For 7 crystals of space group P3m1 that contain carbon, the mean nearest-neighbour distance, transverse speed of sound and estimated Vickers hardness were computed with PET-OMat-S, using UPET. The results are given in the table.

| crystal | mean nearest-neighbour distance (Å) | transverse speed of sound (km/s) | estimated Vickers hardness (GPa) |
|---|---|---|---|
| Ge5C3 | 2.02 | 3.1 | 8 |
| Si4GeSn2C5 | 1.98 | 4.1 | 12 |
| SiSnC2 | 1.97 | 4.7 | 18 |
| Si4SnC5 | 1.91 | 6.0 | 23 |
| Si5SnC6 | 1.91 | 6.2 | 24 |
| Si4GeC5 | 1.90 | 6.8 | 26 |
| Si7GeC8 | 1.90 | 7.1 | 27 |

The mean nearest-neighbour distance and the transverse speed of sound tend to move in opposite directions here: a larger mean nearest-neighbour distance usually comes with a lower transverse speed of sound.